The following table covers 7 elemental crystals and gives their density and volume per atom as calculated with PBE0 in VASP 6.6.1.

```
crystal  structure  density (g/cm³)  volume per atom (Å³)
Ag             fcc              9.9                  18.0
Cu          I4/mmm              8.7                  12.1
Sb             bcc              8.1                  25.1
Ti             fcc              4.6                  17.1
Si         diamond              2.3                  20.4
Cs             fcc              1.8                 123.1
Na             hcp              1.0                  37.8
```

In general, where the density is higher, the volume per atom is smaller. The trend fails for Ag against Cu: Ag leads in density (9.9 g/cm³ against 8.7 g/cm³), but its volume per atom is larger (18.0 Å³ against 12.1 Å³). The crystal Ag is denser than Cu even though it has the larger volume per atom. Its atoms are heavier on average, 107.9 u against 63.5 u, and since density is mean atomic mass divided by volume per atom, the heavier atoms account for the difference. At 9.9 g/cm³, the density of Ag is the highest in the set. Na has the lowest, 1.0 g/cm³.